**Effective hole mass, formation energy and effective electron mass in crystals of space group P3m1**

Calculations with PBE, performed in GPAW, provide the effective hole mass, formation energy and effective electron mass of 10 crystals of space group P3m1, which are shown in the table. The mean atomic mass needs no calculation, since it is determined by the formula of each crystal.

| crystal | hole mass (mₑ) | mean atomic mass (u) | formation energy (eV/atom) | electron mass (mₑ) |
|---|---|---|---|---|
| CsLiS2 | 2.085 | 51.0 | -0.73 | 0.565 |
| Mg2ZnCdO4 | 1.107 | 36.3 | -1.89 | 0.236 |
| MgZn3O4 | 0.808 | 35.6 | -1.71 | 0.203 |
| ZnPbS2 | 0.618 | 84.2 | -0.54 | 0.450 |
| MgPbTeSe | 0.506 | 109.5 | -0.65 | 0.387 |
| GaBP2 | 0.319 | 35.6 | -0.12 | 0.319 |
| B4Sb2AsP | 0.318 | 49.1 | 0.19 | 0.375 |
| ZnCdHgS3 | 0.208 | 79.1 | -0.52 | 0.076 |
| ZnCdSe2 | 0.203 | 83.9 | -0.64 | 0.071 |
| Al2InAs3 | 0.142 | 65.6 | -0.38 | 0.057 |

In this set, B4Sb2AsP stands at the top in formation energy, with 0.19 eV/atom, and Mg2ZnCdO4 at the bottom, with -1.89 eV/atom. The effective hole mass and the formation energy tend to move in opposite directions: most crystals with a larger effective hole mass have a lower formation energy. The comparison of GaBP2 with ZnCdSe2 runs against this pattern. Although GaBP2 has a larger effective hole mass (0.319 mₑ versus 0.203 mₑ), its formation energy of -0.12 eV/atom is higher than that of ZnCdSe2 (-0.64 eV/atom). Averaged over the 3 crystals that contain magnesium, the formation energy is -1.42 eV/atom. For the remaining crystals the mean is -0.39 eV/atom.